For 13 crystals that contain zinc we collect here the effective hole mass, effective electron mass and minimum direct gap, obtained from calculations with LDA in SIESTA. All structures were first relaxed with PBE and then used as they were. The mean atomic mass column needs no calculation, since it is fixed by the formula of each crystal.

```
crystal     structure  hole mass (mₑ)  electron mass (mₑ)  mean atomic mass (u)  minimum direct gap (eV)
Li2Zn2AsP         R3m            0.15               0.072                 41.76                    0.869
ZnCdSeS          P3m1            0.28               0.087                 72.21                    0.608
ZnIn2Se4        I-42m            0.22               0.090                 87.27                    0.652
ZnGa2Se4        I-42m            0.24               0.099                 74.39                    0.846
MgZnSeS          P3m1            0.43               0.165                 50.18                    1.635
MgZn4S5           R3m            0.45               0.171                 44.61                    2.142
MgZn7O8            Pm            0.55               0.177                 38.12                    1.060
MgZn5O6          P3m1            0.62               0.183                 37.27                    1.059
Ca3ZnO4         Pm-3m            0.63               0.187                 31.20                    1.056
Mg2Zn2CdO5        R3m            0.92               0.209                 37.18                    0.649
MgZnGe2O6      Pmc2_1            2.87               0.270                 33.09                    2.147
ZnSiO3            R-3            2.09               0.328                 28.29                    3.868
Sc2ZnSe4        I-42m            2.06               1.441                 67.31                    2.050
```

In this set, no crystal exceeds Sc2ZnSe4 in effective electron mass (1.441 mₑ), and none falls below Li2Zn2AsP (0.072 mₑ). On the whole, the effective electron mass is larger in crystals whose effective hole mass is larger, although not in every case. One exception is MgZnGe2O6: its effective hole mass of 2.87 mₑ is larger than that of Sc2ZnSe4 (2.06 mₑ), but its effective electron mass, 0.270 mₑ, is smaller than the 1.441 mₑ of Sc2ZnSe4. Compare ZnSiO3 and Sc2ZnSe4: the effective hole mass is 2.09 mₑ and 2.06 mₑ, nearly identical, whereas the effective electron mass is 0.328 mₑ and 1.441 mₑ.